The numbers in this table are calculated, not measured: change in volume per atom and distance to the site's neighbours for 19 point defects in crystals that contain silver, from SevenNet-l3i5 runs in SevenNet.

```
crystal	crystal structure	defect	change in volume (%)	mean distance to neighbours (Å)
SrAg2	Imma	Hf-doped, cell of 24 atoms	-3.8	3.49
Ag5Pb2O6	P-31m	25% As	-3.4	1.91
Ag	fcc	12.5% Pd	-2.1	2.92
In5AgSe4S4	P-42m	As-doped, cell of 28 atoms	-1.1	2.62
NiAgAuPd	Cm	11.1% Cu	-0.7	2.77
AgAuPt2	P2/m	12.5% Ga	-0.6	2.82
AgO	P4_2/mmc	5% B, −0.8% biaxial strain in the (001) plane	-0.5	1.99
AgSbO3	Fd-3m	Sn-doped, cell of 40 atoms	0.2	2.08
Al4Ag3	I4/mmm	6.67% Au	0.3	2.96
In3Ag12Au	Pmmm	4.17% Cd	0.5	3.01
CuAg2PSe4	I-4	As-doped, cell of 40 atoms	0.9	2.42
NiAg2Sn	P4/nmm	12.5% Cd	1.1	2.96
AlAgO2	P6_3/mmc	12.5% Hg, +1% biaxial strain in the (0001) plane	1.2	2.17
AlAgTe2	I-42d	25% Hg	1.4	2.92
GaAgTe2	I-42d	Sn-doped, cell of 32 atoms	1.5	2.86
BeAg2SiS4	I-4	Sn-doped, cell of 40 atoms	2.2	2.44
Al2CuAg	Pmm2	25% In	3.6	2.91
InAgO2	R-3m	P-doped, cell of 28 atoms	3.7	2.43
CuAg	P4/nmm	12.5% Cd	4.0	2.82
```

The distance to the site's neighbours runs from 1.91 Å for Ag5Pb2O6 with 25% As up to 3.49 Å for Hf-doped SrAg2. We see no clear connection between distance to the site's neighbours and change in volume per atom for these crystals. If we group the 5 crystals that contain oxygen on their own, their distance to the site's neighbours averages 2.12 Å. The others average 2.85 Å. A close match in distance to the site's neighbours doesn't mean a close change in volume per atom. Compare Ag with 12.5% Pd (2.92 Å, -2.1 %) with Al2CuAg with 25% In (2.91 Å, 3.6 %).